The table lists maximum shift of a host atom, defect formation energy and outward shift of the neighbours for 6 point defects in crystals that contain tellurium, calculated at the PBE+D4 level with CP2K 2026.2.

| crystal | crystal structure | defect | max. shift of a host atom (Å) | defect formation energy (eV) | mean outward shift of neighbours (Å) |
|---|---|---|---|---|---|
| BiSb3Te6 | Cm | Sb vacancy (site 2 of 3), cell of 29 atoms | 0.3 | 1.274 | -0.11 |
| ZnCd2Te2Se | P3m1 | Te vacancy (next to 1 Cd and 3 Zn), cell of 23 atoms | 1.0 | 2.849 | -0.11 |
| Cd4Te2SeS | R3m | S-on-Se antisite, cell of 32 atoms | 0.1 | -0.224 | -0.08 |
| Cd8Te6SeS | Pmm2 | Te vacancy (site 3 of 3), cell of 31 atoms | 0.9 | 2.317 | -0.27 |
| Cd5HgTe3S3 | Pm | Cd vacancy (site 2 of 5), cell of 23 atoms | 1.3 | 2.276 | -0.37 |
| Cd3Hg2Te3Se2 | R3m | Te-on-Se antisite (next to 4 Cd), cell of 30 atoms | 0.1 | 0.139 | 0.13 |

The defect formation energy ranges from -0.224 eV for the S-on-Se antisite in Cd4Te2SeS to 2.849 eV for the Te vacancy in ZnCd2Te2Se. Crystals with a higher defect formation energy mostly have a larger maximum shift of a host atom as well. The Te vacancy in ZnCd2Te2Se and the Cd vacancy in Cd5HgTe3S3 run against this trend. The defect formation energy of the Te vacancy in ZnCd2Te2Se is higher (2.849 eV against 2.276 eV), but its maximum shift of a host atom is smaller (1.0 Å against 1.3 Å).